Table of distance to the site's neighbours and change in volume per atom for point defects in crystals that contain selenium

The following table gives distance to the site's neighbours and change in volume per atom for 13 point defects in crystals that contain selenium. Each value is a calculated one. The method is SevenNet-0+D3(BJ), and the program is SevenNet 0.13.0.

```
crystal,crystal structure,defect,mean distance to neighbours (Å),change in volume (%)
Ga4SeS3,P3m1,"As-doped, cell of 32 atoms",2.40,1.2
TiSn3Se4S4,Cm,12.5% P,2.42,1.6
Mo2Se3S,P3m1,"P-doped, cell of 24 atoms",2.42,-0.4
GaSe,P6_3mc,12.5% Si,2.43,-1.5
ZnGa2Se4,I-4,"25% Ge, +3% biaxial strain in the (001) plane",2.47,0.3
MoSe2,R3m,"7.14% Cl, −0.75% biaxial strain in the (0001) plane",2.52,0.4
Cd3HgTe2Se2,Pmm2,"25% As, −1% biaxial strain in the (001) plane",2.58,-1.9
ZrHf2Se6,P-3m1,16.7% P,2.59,-1.9
Sn2Se3S,P2/m,12.5% Sb,2.69,0.3
ZnCdTeSe,Pmm2,"Cl-doped, cell of 32 atoms",2.86,1.0
Hf4TeSe7,Pm,14.3% Bi,3.05,7.0
Bi3SbTe5Se,P1,"Sn-doped, cell of 30 atoms",3.09,-0.7
Sb2Te2Se,R-3m,25% I,3.19,2.6
```

We find no clear link between the change in volume per atom and the distance to the site's neighbours here.